**Films with (010) faces: calculated band gap, ionisation energy and electron affinity**

For 12 films with (010) faces, the table gives the band gap, ionisation energy and electron affinity as we calculate them with HSEsol, using VASP. The crystal structures come from an earlier relaxation with r2SCAN.

| crystal | crystal structure | film | band gap (eV) | ionisation energy (eV) | electron affinity (eV) |
|---|---|---|---|---|---|
| ZrTiO4(010) | P2_1/m | 5.8 Å | 5.668 | 8.63 | 2.96 |
| Sc2HfGeO7(010) | Cm | 8.8 Å | 5.569 | 7.89 | 2.32 |
| MgV2O6(010) | C2/m | 3.5 Å | 4.110 | 8.63 | 4.52 |
| Li2TiO3(010) | C2/c | 8.6 Å | 3.701 | 7.49 | 3.78 |
| Zn5TeSeS3(010) | Imm2 | 3.9 Å | 2.777 | 5.72 | 2.95 |
| TiGeO4(010) | Cmmm | 9.8 Å | 2.257 | 8.61 | 6.35 |
| Cu2GeS3(010) | Cc | 16.7 Å | 1.476 | 5.84 | 4.36 |
| In3SbAsP(010) | Imm2 | 8.9 Å | 1.222 | 5.14 | 3.92 |
| ZnHg2Te3(010) | Imm2 | 13.8 Å | 1.217 | 5.47 | 4.26 |
| Ga2In2SbAs3(010) | Cm | 10.6 Å | 1.178 | 5.22 | 4.04 |
| GaIn2SbAs2(010) | Imm2 | 12.9 Å | 1.089 | 4.99 | 3.90 |
| B3SbAs2(010) | Imm2 | 10.5 Å | 0.674 | 5.19 | 4.51 |

Of all entries, ZrTiO4(010) shows the largest band gap (5.668 eV) and B3SbAs2(010) the smallest band gap (0.674 eV). We see band gap and ionisation energy move together in most rows: a crystal with a larger band gap usually has a higher ionisation energy. The tendency does not hold for Li2TiO3(010) and TiGeO4(010). Although Li2TiO3(010) has the larger band gap of the two, 3.701 eV against 2.257 eV, its ionisation energy of 7.49 eV is lower than the 8.61 eV of TiGeO4(010).